The table lists mean nearest-neighbour distance and band gap for 12 crystals of space group Fdd2 that contain phosphorus. We compute every value with r2SCAN, running VASP.

| crystal | mean nearest-neighbour distance (Å) | band gap (eV) |
|---|---|---|
| Ba3P4 | 2.6480 | 0.682 |
| Sr3P4 | 2.5831 | 1.103 |
| Nb3AsP2 | 2.5525 | 0.000 |
| TaNb2P3 | 2.5333 | 0.000 |
| Ca3P4 | 2.5088 | 1.098 |
| P2Se5 | 2.1522 | 0.843 |
| ZrP2S6 | 2.0797 | 2.406 |
| HfP2S6 | 2.0772 | 2.722 |
| TiP2S6 | 2.0621 | 1.668 |
| P2S5 | 1.9892 | 1.760 |
| ZnPCN | 1.5270 | 1.995 |
| P2O5 | 1.4992 | 6.426 |

Mean nearest-neighbour distance and band gap tend to pull in opposite directions here: a larger mean nearest-neighbour distance usually comes with a smaller band gap. Compare Sr3P4 with TaNb2P3. With 2.5831 Å against 2.5333 Å, Sr3P4 has the larger mean nearest-neighbour distance, yet its band gap of 1.103 eV comes out larger than the 0.000 eV we find for TaNb2P3. We also see it for ZrP2S6 compared with TiP2S6: ZrP2S6 has the larger mean nearest-neighbour distance, 2.0797 Å to 2.0621 Å, while its band gap of 2.406 eV is larger than the 1.668 eV we get for TiP2S6. In the series P2O5 6.426 eV, P2S5 1.760 eV, P2Se5 0.843 eV, one element moves down its group, and the band gap drops at every step.